The table lists the transverse speed of sound, formation energy, density and bulk modulus of 7 crystals that contain hafnium, calculated with PET-OMat-S in UPET 0.3.1.

| crystal | transverse speed of sound (km/s) | formation energy (eV/atom) | density (g/cm³) | bulk modulus (GPa) |
|---|---|---|---|---|
| Hf2SiC3 (Cm) | 3.27 | 0.2103 | 9.5 | 186.2 |
| Zr3Hf5S4 (Cm) | 2.60 | −1.0489 | 9.0 | 123.5 |
| Zr3Hf2N5 (C2/m) | 3.68 | −1.8218 | 9.7 | 242.4 |
| HfCoBi (half-Heusler) | 2.35 | −0.3373 | 12.5 | 119.1 |
| Hf3As2S3 (P-62m) | 2.16 | −1.0942 | 7.8 | 96.0 |
| ZrHf4N5 (I4/mmm) | 3.29 | −1.8084 | 12.4 | 251.9 |
| HfTi2N3 (I4/mmm) | 4.19 | −1.7835 | 8.4 | 257.1 |

The transverse speed of sound of HfTi2N3, 4.19 km/s, is the maximum of the set. The minimum, 2.16 km/s, belongs to Hf3As2S3. A higher transverse speed of sound is mostly accompanied by a higher bulk modulus. For Zr3Hf2N5 and ZrHf4N5 the trend does not hold: Zr3Hf2N5 has the higher transverse speed of sound (3.68 km/s, 3.29 km/s for ZrHf4N5), and its bulk modulus of 242.4 GPa is lower than the 251.9 GPa of ZrHf4N5. Hf2SiC3 and ZrHf4N5 have nearly equal transverse speed of sound (3.27 km/s and 3.29 km/s) but clearly different bulk modulus (186.2 GPa and 251.9 GPa). The 3 crystals that contain nitrogen have a mean transverse speed of sound of 3.72 km/s, against 2.60 km/s for the remainder.